# A table of point defects in crystals that contain selenium with their maximum gap near the Fermi level, change in volume per atom and distance to the site's neighbours

Calculations with PBEsol in the unnamed plane-wave code give the maximum gap near the Fermi level, change in volume per atom and distance to the site's neighbours for the 8 point defects in crystals that contain selenium in the table below.

```
crystal     crystal structure                                                                 defect  max. gap near the Fermi level (eV)  change in volume (%)  mean distance to neighbours (Å)
Ga2Se3                     Cc                                              I-doped, cell of 50 atoms                                 1.0                 1.876                           2.7823
CdSe              zinc blende                                             Mg-doped, cell of 32 atoms                                 0.6                -0.441                           2.5769
ZnIn2Se4                  I-4                       10% Cd, +0.75% biaxial strain in the (001) plane                                 1.0                -0.601                           2.6289
Sb4SeS5                P2_1/m                                             As-doped, cell of 40 atoms                                 0.8                -0.425                           2.6970
Sr5TeSe4                 I4/m                                             As-doped, cell of 40 atoms                                 1.5                 0.188                           3.1432
Bi2SeO2                I4/mmm                                              I-doped, cell of 25 atoms                                 0.6                 3.072                           3.5904
Zn3CdSe2S2                 Cm  Cu-doped, +2.4% biaxial strain in the (11-20) plane, cell of 32 atoms                                 0.7                -1.008                           2.4002
Cd5HgSe5S                  R3                                             Li-doped, cell of 24 atoms                                 0.6                -1.893                           2.5063
```

On the whole, the change in volume per atom is larger where the distance to the site's neighbours is larger, although this is a tendency and not a strict rule. ZnIn2Se4 with 10% Cd and Mg-doped CdSe go against the tendency. Although the distance to the site's neighbours of ZnIn2Se4 with 10% Cd is larger (2.6289 Å versus 2.5769 Å), its change in volume per atom is smaller than that of Mg-doped CdSe (-0.601 % versus -0.441 %). The distance to the site's neighbours is largest for I-doped Bi2SeO2, at 3.5904 Å, and smallest for Cu-doped Zn3CdSe2S2, at 2.4002 Å. Splitting the table in two, we find a mean distance to the site's neighbours of 2.4945 Å for the 3 crystals that contain cadmium and of 2.9684 Å for the rest.